# Defect formation energy, outward shift of the neighbours and maximum shift of a host atom for a set of point defects in crystals that contain thallium

The table lists defect formation energy, outward shift of the neighbours and maximum shift of a host atom for 12 point defects in crystals that contain thallium. All values were calculated with MACE-MPA-0 in MACE 0.3.16.

```
crystal       crystal structure                                                                  defect  defect formation energy (eV)  mean outward shift of neighbours (Å)  max. shift of a host atom (Å)
TlGeI3                     Cmcm                               I vacancy (site 2 of 2), cell of 29 atoms                           1.5                                 0.326                          0.380
Tl3Br2Cl                  P-6m2  Cl vacancy, −2.4% biaxial strain in the (0001) plane, cell of 23 atoms                           2.2                                −0.024                          0.348
Ti5TlSe8                   C2/m                              Ti vacancy (site 3 of 3), cell of 27 atoms                           2.1                                −0.027                          0.554
Ba2LaTlCu2O7               Pmm2                               O vacancy (site 4 of 4), cell of 25 atoms                           2.3                                 0.044                          0.367
Tl2Pt10AsP                 Pmmm                        P-on-Pt antisite (site 4 of 5), cell of 28 atoms                           1.1                                 0.253                          0.254
Y3ZnTlP4                  P-43m                                            Zn vacancy, cell of 35 atoms                           1.3                                 0.182                          0.182
Tl3AsSe3                    R3m                                     Se-on-As antisite, cell of 28 atoms                           0.9                                 0.038                          0.090
Li5Tl2                     R-3m                              Li vacancy (site 2 of 3), cell of 27 atoms                           0.8                                −0.052                          0.208
Tl2HgSiTe4                I-42m                                            Si vacancy, cell of 31 atoms                           1.8                                 0.673                          0.989
CaTl                  CsCl type                                            Tl vacancy, cell of 31 atoms                           1.1                                −0.016                          0.016
Tl3ICl2                   P-6m2                                             I vacancy, cell of 23 atoms                           1.5                                 0.042                          0.309
TlBiS2                     R-3m                                             S vacancy, cell of 27 atoms                           1.5                                 0.099                          0.146
```

The maximum shift of a host atom and the defect formation energy tend to increase together in this table. Compare the P-on-Pt antisite in Tl2Pt10AsP with the S vacancy in TlBiS2. The maximum shift of a host atom is 0.254 Å for the P-on-Pt antisite in Tl2Pt10AsP and 0.146 Å for the S vacancy in TlBiS2. The defect formation energy is 1.1 eV for the P-on-Pt antisite in Tl2Pt10AsP and 1.5 eV for the S vacancy in TlBiS2, so the P-on-Pt antisite in Tl2Pt10AsP has the lower defect formation energy despite its larger maximum shift of a host atom. The largest maximum shift of a host atom is found for the Si vacancy in Tl2HgSiTe4, with 0.989 Å. The smallest is found for the Tl vacancy in CaTl, with 0.016 Å.

All defects are neutral, and their energies refer to atoms exchanged with the pure elements.